Below are 16 crystals of space group P-4m2. Their transverse speed of sound, heat capacity at 300 K and Grüneisen parameter come from calculations with PET-OMAD-S in UPET 0.3.1. Unlike the other columns, the mean atomic mass is not calculated. It is taken from the formula.

```
crystal     transverse speed of sound (km/s)  mean atomic mass (u)  isobaric heat capacity at 300 K (J/(K·mol of atoms))  Grüneisen parameter at 300 K
Si7C                                    4.85                    26                                                    19                         0.324
Zn2SO                                   2.70                    45                                                    22                         0.689
Si5Ge3                                  3.65                    45                                                    21                         0.499
Ga4AsP3                                 3.11                    56                                                    22                         0.673
SiGe3                                   3.03                    61                                                    22                         0.529
Si2GeSn                                 2.91                    62                                                    22                         0.480
Zn4Se3S                                 2.41                    66                                                    24                         0.786
ZnCd3S4                                 2.05                    66                                                    23                         0.581
Mg2Cu2SnSb                              2.55                    69                                                    24                         1.808
Ti2NiPtGe2                              2.94                    82                                                    23                         1.404
Mg2AgPdSb2                              1.99                    84                                                    24                         1.782
GaIn3As4                                2.15                    89                                                    24                         0.833
InBSb2                                  2.11                    92                                                    22                         0.691
LuYNi2Sb2                               2.54                   104                                                    24                         1.833
Cd4Te3Se                                1.54                   114                                                    24                         0.741
LuYPt2Sb2                               2.21                   150                                                    24                         1.407
```

In most cases, a higher mean atomic mass goes with a lower transverse speed of sound. There may be exceptions. LuYNi2Sb2 does not fit the trend when compared with ZnCd3S4. It has the higher mean atomic mass of the two (104 u and 66 u). However, its transverse speed of sound is higher (2.54 km/s and 2.05 km/s). LuYPt2Sb2 and Mg2AgPdSb2 are also an exception. LuYPt2Sb2 has the higher mean atomic mass (150 u against 84 u), but its transverse speed of sound is higher (2.21 km/s against 1.99 km/s). The mean transverse speed of sound is 3.61 km/s for the 4 crystals that contain silicon. It is 2.36 km/s for the other crystals. In the table, the transverse speed of sound ranges from 1.54 km/s for Cd4Te3Se to 4.85 km/s for Si7C. So Si7C has the highest transverse speed of sound and Cd4Te3Se the lowest transverse speed of sound.